This table gives the density of states near the Fermi level, mean nearest-neighbour distance and work function of 6 sheets that contain sulfur, as obtained from optB88-vdW calculations carried out in SIESTA 5.4.2.

| crystal | form | DOS within 0.2 eV of the Fermi level (states/eV per atom) | mean nearest-neighbour distance (Å) | work function (eV) |
|---|---|---|---|---|
| CrCoS2Br2 | single layer | 0.239 | 2.372 | 5.911 |
| FeS | single layer | 0.541 | 2.188 | 4.898 |
| ZrMoS4 | single layer | 0.629 | 2.478 | 6.243 |
| NiSBr | single layer | 0.678 | 2.330 | 5.503 |
| TaS2 | turned 180°, S over Ta | 0.801 | 2.490 | 6.092 |
| VS2 | single layer | 0.822 | 2.371 | 5.730 |

No clear trend links the density of states near the Fermi level to the mean nearest-neighbour distance in this table. The density of states near the Fermi level ranges from 0.239 states/eV per atom for CrCoS2Br2 to 0.822 states/eV per atom for VS2. The mean nearest-neighbour distance hardly distinguishes CrCoS2Br2 (2.372 Å) from VS2 (2.371 Å), but the density of states near the Fermi level does: 0.239 states/eV per atom against 0.822 states/eV per atom.